For 14 crystals of space group Immm, I calculated the formation energy and density of states near the Fermi level with PBEsol in GPAW 26.7.0, and the results are in the table below. Unlike the other columns, the mean atomic mass is simply worked out from the formula.

| crystal | mean atomic mass (u) | formation energy (eV/atom) | DOS within 0.2 eV of the Fermi level (states/eV per atom) |
|---|---|---|---|
| CrB4 | 19 | -0.3404 | 0.10 |
| Mg3NiC4 | 22 | 0.2419 | 0.33 |
| Al3Si2 | 27 | 0.1303 | 0.42 |
| Sc3CoC4 | 30 | -0.5518 | 0.38 |
| ZrTi4N5 | 35 | -1.8787 | 0.41 |
| Zr2NbO6 | 41 | -3.1296 | 0.62 |
| Zn2Al3 | 42 | 0.0292 | 0.36 |
| Ni2IrSi6 | 53 | -0.5102 | 0.16 |
| Hf2Ti3N5 | 57 | -1.8714 | 0.36 |
| CoNi2Ge6 | 68 | -0.2445 | 0.35 |
| Ga4Mo | 75 | 0.0685 | 0.28 |
| NiCu2Ru2 | 78 | 0.1362 | 0.75 |
| Ag2PtH2 | 83 | 0.0885 | 0.16 |
| PtRu2 | 132 | 0.0093 | 0.78 |

No clear link shows up between the mean atomic mass and the formation energy in this set. The highest formation energy belongs to Mg3NiC4 (0.2419 eV/atom), while Zr2NbO6 has the lowest (-3.1296 eV/atom).